Calculated minimum direct gaps of crystals that contain germanium

We consider 20 crystals that contain germanium. Their minimum direct gaps, given in the table, are results of HSE06 calculations carried out in VASP 6.6.1. The geometries were not optimized anew: they had been relaxed beforehand with PBE. It should be kept in mind that the mean atomic mass follows from the formula alone and is not a computed result.

<table>
<tr><th>crystal</th><th>structure</th><th>mean atomic mass (u)</th><th>minimum direct gap (eV)</th></tr>
<tr><td>ZnIn6GeN8</td><td>P3m1</td><td>58.7</td><td>0.6</td></tr>
<tr><td>Li2AlGaGe2</td><td>R3m</td><td>42.6</td><td>0.6</td></tr>
<tr><td>Si5Ge8Sn3</td><td>Cm</td><td>67.3</td><td>0.6</td></tr>
<tr><td>Ba6GeTeN2</td><td>P-6m2</td><td>105.2</td><td>0.8</td></tr>
<tr><td>GeTe</td><td>R3m</td><td>100.1</td><td>1.0</td></tr>
<tr><td>Si2Ge</td><td>C2/c</td><td>42.9</td><td>1.1</td></tr>
<tr><td>SiGe</td><td>Pmm2</td><td>50.4</td><td>1.3</td></tr>
<tr><td>ZnGeP2</td><td>I-42d</td><td>50.0</td><td>2.1</td></tr>
<tr><td>HfSiGe4N8</td><td>C2/m</td><td>43.5</td><td>2.2</td></tr>
<tr><td>GeSe2</td><td>Fdd2</td><td>76.9</td><td>2.6</td></tr>
<tr><td>HfTiGe2O6</td><td>P4/mmm</td><td>46.8</td><td>2.8</td></tr>
<tr><td>Si2GePbN4O2</td><td>P1</td><td>42.4</td><td>3.0</td></tr>
<tr><td>HfGeO4</td><td>Cmmm</td><td>52.5</td><td>3.1</td></tr>
<tr><td>ZrTiGe2O6</td><td>Pmm2</td><td>38.0</td><td>3.8</td></tr>
<tr><td>HfGeO4</td><td>P-42_1m</td><td>52.5</td><td>4.0</td></tr>
<tr><td>ScNbGe2O6</td><td>Amm2</td><td>37.9</td><td>4.1</td></tr>
<tr><td>Si5GeN8</td><td>I-4</td><td>23.2</td><td>5.3</td></tr>
<tr><td>Al2SiGeO7</td><td>Cm</td><td>24.2</td><td>5.4</td></tr>
<tr><td>SiGeO4</td><td>Pmma</td><td>27.5</td><td>5.8</td></tr>
<tr><td>Si3GeO8</td><td>C2</td><td>23.7</td><td>6.6</td></tr>
</table>

The mean minimum direct gap is 4.3 eV among the 9 crystals that contain oxygen and 1.7 eV among the rest. The minimum direct gap and the mean atomic mass tend to move in opposite directions: where the minimum direct gap is larger, the mean atomic mass is mostly lower. One exception is GeSe2. Its minimum direct gap of 2.6 eV exceeds the 0.6 eV of Li2AlGaGe2, while its mean atomic mass, at 76.9 u, is higher than that of Li2AlGaGe2, at 42.6 u. A second exception is found in HfGeO4 (Cmmm) and Si2Ge: HfGeO4 (Cmmm) has the larger minimum direct gap (3.1 eV against 1.1 eV), yet its mean atomic mass of 52.5 u is higher than that of Si2Ge, which is 42.9 u.